Data on crystals of space group Amm2: effective electron mass, minimum direct gap and effective hole mass

Calculated with LDA in GPAW 26.7.0, the effective electron mass, minimum direct gap and effective hole mass of 6 crystals of space group Amm2 are set out below. The geometries were taken from an earlier relaxation with r2SCAN. The column of mean atomic mass follows directly from each formula rather than from the calculations.

```
crystal     electron mass (mₑ)  minimum direct gap (eV)  hole mass (mₑ)  mean atomic mass (u)
HfTiAl4O10               3.844                    3.279           1.032                  30.9
Al4AsP3                  0.300                    1.382           0.316                  34.5
Al4SbAs3                 0.119                    0.685           0.214                  56.8
Al4Sb3As                 0.088                    0.396           0.178                  68.5
GaIn3P4                  0.044                    0.384           0.108                  67.3
Ga4As3P                  0.037                    0.576           0.096                  66.8
```

- The minimum direct gap ranges from 0.384 eV for GaIn3P4 to 3.279 eV for HfTiAl4O10.
- There is a general tendency for a larger minimum direct gap to be accompanied by a lower mean atomic mass.
- Al4Sb3As is an exception: its minimum direct gap is larger than that of GaIn3P4 (0.396 eV against 0.384 eV), yet its mean atomic mass is higher (68.5 u against 67.3 u).